Below are 6 crystals of space group P3m1 that contain iodine. Their density of states near the Fermi level and lattice parameter a were calculated with LDA. The program was CP2K 2026.2. The mean atomic mass is not a result of the calculations. It follows from the formula.

| crystal | DOS within 0.2 eV of the Fermi level (states/eV per atom) | mean atomic mass (u) | a (Å) |
|---|---|---|---|
| NaInI4 | 0.5 | 108 | 4.2714 |
| CoNiSbI | 0.8 | 92 | 3.6742 |
| CuSbI2Cl2 | 0.7 | 85 | 4.0556 |
| CoNiAsI | 0.9 | 80 | 3.7218 |
| CoNiPI | 0.7 | 69 | 3.6331 |
| Co2IN | 1.0 | 65 | 3.2570 |

Crystals with a higher mean atomic mass mostly have a larger lattice parameter a as well. Not every pair follows the trend. For CoNiSbI, the mean atomic mass is 92 u and the lattice parameter a is 3.6742 Å. For CuSbI2Cl2, they are 85 u and 4.0556 Å. So CoNiSbI has the higher mean atomic mass but the smaller lattice parameter a. Keep in mind that some of these crystals exist only on paper. The calculations do not show which of them can be made.